Crystals that contain germanium and their calculated volume per atom and formation energy

Listed here are 10 crystals that contain germanium with their volume per atom and formation energy, calculated at the PBE level using VASP 6.6.1.

```
crystal,structure,volume per atom (Å³),formation energy (eV/atom)
Si3GeO8,Imm2,8.46,-2.35
NaLiGe4O6,P-3m1,13.38,-1.20
Hf2Si3GeN8,Pm,12.84,-0.97
Ni3Pt5Si7Ge,Pm,14.43,-0.58
La3YMn4Ge4,P4mm,21.57,-0.49
GePb3S4,P4/mmm,25.59,-0.41
SrNi4Ge2,I4/mcm,15.13,-0.34
Ge5Te3SeS,Cm,25.91,-0.13
Ge4BiSb3Te10,Pm,32.89,-0.09
Si10GePb,Cm,22.08,0.12
```

The formation energy is highest for Si10GePb and lowest for Si3GeO8, with values of 0.12 eV/atom and -2.35 eV/atom. Crystals with a larger volume per atom mostly have a higher formation energy as well. The tendency does not hold for Ge5Te3SeS and Si10GePb. The volume per atom is 25.91 Å³ for Ge5Te3SeS and 22.08 Å³ for Si10GePb, so it is larger for Ge5Te3SeS, whereas the formation energy of Ge5Te3SeS (-0.13 eV/atom) is lower than that of Si10GePb (0.12 eV/atom).